The net spin moment per atom, formation energy and band gap on the k-point mesh in this table rest on calculations with PBE+U in VASP 6.6.1 and cover 13 crystals that contain vanadium. Zero stands for any gap under 0.1 eV. The formula gives the mean atomic mass directly. It is not an outcome of the calculations.

| crystal | mean atomic mass (u) | net moment per atom (μB) | formation energy (eV/atom) | gap on the k-point mesh (eV) |
|---|---|---|---|---|
| Na2VMnF7 (Imma) | 26 | 0.64 | -3.092 | 1.87 |
| V2InSe2O10 (P1) | 36 | 0.20 | -1.579 | 1.08 |
| Mg2V2CoO8 (Cmce) | 26 | 0.23 | -2.486 | 2.52 |
| CsVWO6 (Imma) | 52 | 0.00 | -2.331 | 1.80 |
| GdY3V4O16 (C222) | 37 | 0.29 | -3.202 | 2.98 |
| Li3VGa3O8 (C2/m) | 27 | 0.07 | -2.303 | 1.85 |
| Ti2V2Bi2O11 (P1) | 47 | 0.12 | -2.598 | 1.29 |
| LiVCo2O6 (C2/m) | 27 | 0.00 | -1.781 | 1.58 |
| BaVF5 (Pmma) | 40 | 0.29 | -3.676 | 2.41 |
| Sr4TiV3O12 (C2/m) | 37 | 0.15 | -3.072 | 0.00 |
| Sr5V2Cr3O14 (P1) | 38 | 0.08 | -2.821 | 0.98 |
| V2Ag4O7 (P-3m1) | 50 | 0.00 | -1.248 | 0.60 |
| Cs3YV2O8 (P-3m1) | 51 | 0.00 | -2.724 | 3.38 |

In most pairs of crystals, the one with the larger net spin moment per atom has the lower formation energy. One exception involves V2InSe2O10 and Cs3YV2O8. The net spin moment per atom of V2InSe2O10 (0.20 μB) exceeds that of Cs3YV2O8 (0.00 μB), while its formation energy (-1.579 eV/atom) is higher than that of Cs3YV2O8 (-2.724 eV/atom). These calculations say nothing about whether every crystal listed here can be made, and some are known only on paper.